## Computed distance to the site's neighbours, change in volume per atom and substitution energy of boron-doped crystals

The distance to the site's neighbours, change in volume per atom and substitution energy in the following table were computed in UPET with PET-OMat-S, for 19 boron-doped crystals.

```
crystal   crystal structure                     defect  mean distance to neighbours (Å)  change in volume (%)  substitution energy (eV)
Ge3C                  P-4m2  B-doped, cell of 32 atoms                             2.13                   0.5                      -1.3
Ca2Si3C                 R32  B-doped, cell of 24 atoms                             2.07                   0.9                      -1.0
HfTaC2               P4/mmm  B-doped, cell of 32 atoms                             2.29                   0.6                       0.2
Si9Ge                   I-4  B-doped, cell of 30 atoms                             2.07                  -2.8                       0.4
Si4Ge3C               P-43m  B-doped, cell of 32 atoms                             1.72                  -2.6                       0.7
Si3Ge                 P-6m2  B-doped, cell of 32 atoms                             2.13                  -2.5                       0.8
Si6Ge5Sn               P3m1  B-doped, cell of 36 atoms                             2.15                  -2.3                       0.8
SiGe5Sn2               P3m1  B-doped, cell of 32 atoms                             2.29                  -2.8                       0.8
Si2Ge3Sn               C222  B-doped, cell of 24 atoms                             2.16                  -3.6                       0.8
SiGe4Sn3              P-43m  B-doped, cell of 32 atoms                             2.17                  -4.9                       1.0
Ge15Sn                   Cm  B-doped, cell of 32 atoms                             2.17                  -3.6                       1.0
Si5GeSn2                R3m  B-doped, cell of 32 atoms                             2.23                  -2.8                       1.0
MgZnO2                 Amm2  B-doped, cell of 24 atoms                             2.01                   2.3                       1.2
Sc2C              CdI2 type  B-doped, cell of 27 atoms                             2.35                   1.6                       1.3
FeSi                  P2_13  B-doped, cell of 32 atoms                             2.50                  -1.5                       1.5
HfC                  P6_3mc  B-doped, cell of 32 atoms                             2.29                  -2.2                       1.9
Al4CoNi3              Im-3m  B-doped, cell of 32 atoms                             2.32                  -2.0                       2.2
SiO2                    I-4  B-doped, cell of 36 atoms                             1.47                  -5.4                       3.5
Si3GeO8                P2/m  B-doped, cell of 48 atoms                             1.95                   1.2                       4.8
```

B-doped MgZnO2 has the largest change in volume per atom in the table, 2.3 %, and B-doped SiO2 the smallest, -5.4 %. The change in volume per atom does not follow the distance to the site's neighbours in any obvious pattern here. For the 6 crystals that contain tin, the average change in volume per atom is -3.3 %. For all the others it is -0.9 %. The defect energies assume neutral defects, with atoms exchanged with the pure elements.